## Worked example: the mean nearest-neighbour distance and surface energy of films with (11-20) faces

The table below lists the mean nearest-neighbour distance and surface energy of 15 films with (11-20) faces. All values were calculated with SevenNet-0 in SevenNet 0.13.0.

\begin{tabular}{lrrrr}
\hline
crystal & crystal structure & film & mean nearest-neighbour distance (Å) & surface energy (J/m²) \\
\hline
CsBiF6(11-20) & R-3 & 12.4 Å & 2.19 & 0.047 \\
AlInSbAs(11-20) & R3m & 8.6 Å & 2.58 & 0.323 \\
GaBN2(11-20) & P3m1 & 8.6 Å & 1.61 & 0.334 \\
KCaCO3F(11-20) & P-6m2 & 10.3 Å & 1.79 & 0.435 \\
SiPbC2(11-20) & P3m1 & 8.6 Å & 2.02 & 0.497 \\
AlGa3AsP3(11-20) & R3m & 9.7 Å & 2.36 & 0.684 \\
GaAlP2(11-20) & P3m1 & 5.8 Å & 2.34 & 0.724 \\
AgAu(11-20) & R-3m & 5.8 Å & 2.81 & 0.876 \\
YAlO3(11-20) & R-3c & 5.3 Å & 1.92 & 1.081 \\
LiTaO3(11-20) & R3c & 7.7 Å & 1.91 & 1.190 \\
AlGaO3(11-20) & R-3 & 7.4 Å & 1.86 & 1.384 \\
TaNbN2(11-20) & P-6m2 & 8.8 Å & 2.13 & 2.019 \\
BN(11-20) & wurtzite & 5.1 Å & 1.48 & 2.084 \\
TiMoC(11-20) & P3m1 & 4.5 Å & 2.05 & 2.758 \\
HfNbC2(11-20) & R-3m & 4.8 Å & 2.21 & 3.104 \\
\hline
\end{tabular}

For the crystals listed, surface energy and mean nearest-neighbour distance appear to be unrelated.